## Computed volume per atom, Young's modulus, bulk modulus and maximum zone-centre phonon frequency without LO shift for a set of crystals of space group Cm that contain nitrogen

For each of 12 crystals of space group Cm that contain nitrogen, the workflow calculated the volume per atom, Young's modulus, bulk modulus and maximum zone-centre phonon frequency without LO shift with PET-OMAD-S, using UPET. The results are collected in the following table.

| crystal | volume per atom (Å³) | Young's modulus (GPa) | bulk modulus (GPa) | max. phonon at Γ, no LO shift (cm⁻¹) |
|---|---|---|---|---|
| SiGeSnN4 | 10.4 | 384.7 | 230.8 | 820.7 |
| Hf2Ti3VN6 | 10.0 | 375.6 | 253.9 | 689.0 |
| Ti2Nb2MoN5 | 9.9 | 282.4 | 282.4 | 595.0 |
| Zr2AlWN4 | 10.9 | 277.0 | 241.9 | 664.2 |
| YSc2InN4 | 12.3 | 274.6 | 178.4 | 645.3 |
| AlB5As3N3 | 10.4 | 265.9 | 165.0 | 905.3 |
| GaB5As3N3 | 10.5 | 256.8 | 163.1 | 905.8 |
| Zr2SiGe3N8 | 11.0 | 224.4 | 202.6 | 881.7 |
| InB5As3N3 | 12.1 | 206.3 | 135.3 | 1272.1 |
| Al3Ga3SbN5 | 13.2 | 178.1 | 127.4 | 751.7 |
| ScAl2In3N6 | 13.5 | 161.1 | 150.7 | 683.6 |
| Ta3NbCN3 | 13.1 | 145.1 | 244.2 | 664.6 |

Looking at the volume per atom column, ScAl2In3N6 stands at the top with 13.5 Å³, whereas Ti2Nb2MoN5, at 9.9 Å³, has the smallest volume per atom of the table. Comparing the columns shows that a lower Young's modulus mostly accompanies a larger volume per atom, even if the pattern has exceptions. A counterexample appears with SiGeSnN4 and Ti2Nb2MoN5: with 10.4 Å³ against 9.9 Å³, SiGeSnN4 has the larger volume per atom, and still its Young's modulus is higher, at 384.7 GPa compared with 282.4 GPa. With volume per atom values of 10.4 Å³ and 10.5 Å³, SiGeSnN4 and GaB5As3N3 are close in this respect, but their Young's modulus values of 384.7 GPa and 256.8 GPa set them clearly apart.

The calculations say nothing about whether each of these crystals can be made, and a number of them exist only on paper.